A table of computed volume per atom and density for crystals that contain beryllium

This table gives computed volume per atom and density for 17 crystals that contain beryllium. The calculations used PBE as implemented in VASP. We list the mean atomic mass for reference. It derives from the formula, not from the calculations.

| crystal | volume per atom (Å³) | mean atomic mass (u) | density (g/cm³) |
|---|---|---|---|
| BeH2 (Cmcm) | 7.6 | 4 | 0.8 |
| BeH2 (P2_1) | 8.7 | 4 | 0.7 |
| Be3H (Pm) | 7.9 | 7 | 1.5 |
| NaBe4 (P2_1/m) | 12.7 | 12 | 1.5 |
| Be7S (R-3) | 11.3 | 12 | 1.8 |
| Be3Cl (P4_2/mmc) | 21.0 | 16 | 1.2 |
| Be3Al5 (P4/mmm) | 13.6 | 20 | 2.5 |
| Be2Se (P-1) | 15.0 | 32 | 3.6 |
| BeCdO2 (P1) | 10.7 | 38 | 6.0 |
| MgBe2Te2O (P6/mmm) | 24.3 | 52 | 3.6 |
| Be3CdSe4 (I4mm) | 23.2 | 57 | 4.1 |
| K2Be2Pt (P4mm) | 30.4 | 58 | 3.2 |
| TbBeC (P-6m2) | 12.5 | 60 | 8.0 |
| Be3Te2Se (P4mm) | 23.8 | 60 | 4.2 |
| BeI (rock salt) | 21.8 | 68 | 5.2 |
| ZnBe2Te2Se (Cmmm) | 22.6 | 70 | 5.1 |
| ZnBe3Te4 (C2) | 24.4 | 75 | 5.1 |

Crystals with a higher mean atomic mass tend to have a higher density. The trend is not strict. Be3Te2Se and BeCdO2 run against this trend. Be3Te2Se has the higher mean atomic mass (60 u against 38 u). Yet its density is lower (4.2 g/cm³ against 6.0 g/cm³).

Be3Te2Se is less dense than BeCdO2 despite its heavier atoms. The reason is the volume per atom, which is 23.8 Å³ for Be3Te2Se and 10.7 Å³ for BeCdO2. Since density is the mean atomic mass divided by this volume, the extra room outweighs the extra mass. The trend likewise fails for ZnBe3Te4 and TbBeC. With 75 u against 60 u, ZnBe3Te4 has the higher mean atomic mass. The density of ZnBe3Te4 (5.1 g/cm³) is still lower than that of TbBeC (8.0 g/cm³). Although its atoms are heavier, ZnBe3Te4 is less dense than TbBeC. Its atoms take up more room, at 24.4 Å³ against 12.5 Å³ per atom. Density equals mean atomic mass over volume per atom. The larger volume of ZnBe3Te4 fully accounts for its lower density. The density spans from 0.7 g/cm³ for BeH2 (P2_1) to 8.0 g/cm³ for TbBeC.